Here we look at 16 crystals of four elements. Their density, formation energy and volume per atom were calculated in Quantum ESPRESSO with PBEsol, and the table below shows the results. Only the mean atomic mass stands apart here, as it is obtained from the formula and not from the calculations.

| crystal | mean atomic mass (u) | density (g/cm³) | formation energy (eV/atom) | volume per atom (Å³) |
|---|---|---|---|---|
| AlGaCu2O4 (C2/m) | 36.0 | 5.7 | −1.74 | 10.413 |
| Zr2SiGeO8 (I-4m2) | 34.3 | 5.0 | −2.94 | 11.331 |
| AlInCu2O4 (P-3m1) | 41.6 | 5.9 | −1.55 | 11.676 |
| SrCuPbO4 (I4mm) | 60.3 | 7.9 | −1.37 | 12.666 |
| LiAuRe2O8 (I-4) | 58.7 | 7.5 | −1.40 | 13.056 |
| HfCoNiSi2 (C2) | 70.5 | 8.9 | −0.81 | 13.079 |
| ScInCu2O4 (C2/m) | 43.9 | 5.6 | −1.78 | 13.089 |
| NbV3Si3Ge (Pm) | 50.3 | 6.0 | −0.35 | 13.864 |
| ZrIr2MoSi2 (Pmc2_1) | 104.6 | 11.7 | −0.89 | 14.801 |
| KScPb2O6 (Amm2) | 59.4 | 6.4 | −1.45 | 15.327 |
| BaCuAgO2 (C2/c) | 68.1 | 6.6 | −1.27 | 17.050 |
| SiGePbC (I2_12_12_1) | 80.0 | 7.0 | 0.58 | 18.852 |
| Zn5CdSe2S4 (Cm) | 60.5 | 4.8 | −0.73 | 21.022 |
| BaTiNi2Sb2 (R3m) | 91.0 | 6.9 | −0.59 | 21.959 |
| ZnHgTeS (P3m1) | 106.4 | 6.6 | −0.30 | 26.648 |
| LiScI2N2 (P2_1/c) | 55.6 | 3.4 | −0.87 | 27.038 |

As for the volume per atom, the two ends of the range are marked by LiScI2N2 with 27.038 Å³ and by AlGaCu2O4 with 10.413 Å³. If you plot the formation energy against the volume per atom, most points follow a rising trend, so a larger volume per atom usually means a higher formation energy. Contrary to this tendency, KScPb2O6 has a larger volume per atom than HfCoNiSi2 (15.327 Å³ against 13.079 Å³), while its formation energy is lower (−1.45 eV/atom against −0.81 eV/atom). Another counterexample is found in LiScI2N2 and NbV3Si3Ge, since LiScI2N2 has the larger volume per atom of the two (27.038 Å³, compared with 13.864 Å³ for NbV3Si3Ge) and yet its formation energy, −0.87 eV/atom, is lower than the −0.35 eV/atom of NbV3Si3Ge. The 8 crystals that contain oxygen have a mean volume per atom of 13.076 Å³, while the others average 19.658 Å³.